Calculated density of states near the Fermi level and Fermi velocity of crystals that contain aluminium

Listed below are 14 crystals that contain aluminium with their density of states near the Fermi level and Fermi velocity, as obtained from revPBE calculations in GPAW. Prior to these calculations, all structures were relaxed with PBEsol. Unlike the other columns, the mean atomic mass is determined by the composition alone and does not come from the calculations.

```
crystal	structure	DOS within 0.2 eV of the Fermi level (states/eV per atom)	mean Fermi velocity (×10⁵ m/s)	mean atomic mass (u)
TiAlRu2	P4/mmm	0.622	3.871	69.25
AlBSbN	Pmm2	0.279	6.477	43.39
AlNiRu2	Heusler	1.127	2.730	71.95
AlGaSbN	Pmm2	0.313	7.635	58.12
AlPt	P4/mmm	0.332	9.249	111.03
Al3Rh	P-6m2	0.485	5.293	45.96
AlFe	CsCl type	1.052	3.279	41.41
GaAlSb2	R-3m	0.530	8.889	85.06
Al3Co	P-6m2	0.592	3.955	34.97
AlGaCo2	P4/mmm	0.502	2.559	53.64
AlCoAg	I4mm	0.478	4.281	64.59
AlInSbN	Pmm2	0.300	7.710	69.39
Al2NiCu	P2/m	0.359	6.734	44.05
AlRu	CsCl type	0.778	5.636	64.03
```

A tendency is seen for the Fermi velocity to be lower where the density of states near the Fermi level is higher. One deviation is found for GaAlSb2 and AlBSbN. The density of states near the Fermi level is 0.530 states/eV per atom for GaAlSb2 and 0.279 states/eV per atom for AlBSbN, while the Fermi velocity is 8.889 ×10⁵ m/s and 6.477 ×10⁵ m/s, so the Fermi velocity of GaAlSb2 is higher despite its higher density of states near the Fermi level. The average Fermi velocity differs between the 4 crystals that contain antimony (7.678 ×10⁵ m/s) and the rest of the table (4.759 ×10⁵ m/s). Among the listed crystals, the Fermi velocity of AlPt is highest and that of AlGaCo2 is lowest, with 9.249 ×10⁵ m/s and 2.559 ×10⁵ m/s respectively. Calculations of this kind do not show whether all of these crystals can be made. Some of them exist only on paper.